Band gaps for crystals of three elements

This table holds band gaps of 7 crystals of three elements. None of it is measured. I calculated everything with PBE in VASP. Before computing the values, I relaxed the structures with r2SCAN. I took the mean atomic mass from the formula, not from the calculations.

```
crystal,structure,band gap (eV),mean atomic mass (u)
Al2BN3,P3m1,4.4,17.80
SrTiO3,cubic perovskite,1.8,36.70
Zr3GeO8,Pmmm,1.2,39.52
MgSb2O6,P4_2/mnm,1.4,40.42
La2Ti2O7,Cmc2_1,2.9,44.14
Si3Ge2Sn,P3m1,0.2,58.04
CuPtTe2,P4/mmm,0.0,128.46
```

- The band gap ranges from 0.0 eV for CuPtTe2 to 4.4 eV for Al2BN3.
- The band gap and the mean atomic mass tend to move in opposite directions here.
- Compare La2Ti2O7 and Zr3GeO8. The band gap of La2Ti2O7 is larger (2.9 eV against 1.2 eV), but its mean atomic mass, 44.14 u, is higher than that of Zr3GeO8, 39.52 u.